**Electron affinity, ionisation energy and minimum direct gap of films that contain oxygen**

The table contains 8 films that contain oxygen. For each crystal it shows the electron affinity, ionisation energy and minimum direct gap, calculated with r2SCAN+D4 in VASP. All structures had first been relaxed with PBEsol. The properties were then calculated with another method.

```
crystal        crystal structure    film  electron affinity (eV)  ionisation energy (eV)  minimum direct gap (eV)
BeO(11-20)              wurtzite  10.8 Å                    0.86                    7.71                      6.9
LiAlO2(11-20)               R-3m   5.6 Å                    2.06                    6.19                      4.1
SiO2(001)               P4_32_12   5.3 Å                    4.06                    8.05                      4.0
Al2O3(001)                  C2/m  21.9 Å                    3.28                    6.89                      3.6
CdBiBrO2(010)             P2_1/m   8.4 Å                    3.23                    6.55                      3.3
LiGaO2(11-20)               R-3m   8.7 Å                    3.06                    6.24                      3.2
Bi2SeO2(101)              I4/mmm  11.1 Å                    3.00                    4.74                      1.8
CdO(11-20)              wurtzite   7.3 Å                    5.12                    6.14                      1.0
```

The highest ionisation energy in the table belongs to SiO2(001) (8.05 eV), and the lowest to Bi2SeO2(101) (4.74 eV). As a rule of thumb for this table, the higher the ionisation energy, the larger the minimum direct gap. Not every pair of crystals follows it. Compare Al2O3(001) and LiAlO2(11-20). Al2O3(001) has the higher ionisation energy, 6.89 eV against 6.19 eV. Its minimum direct gap, however, is smaller: 3.6 eV against 4.1 eV.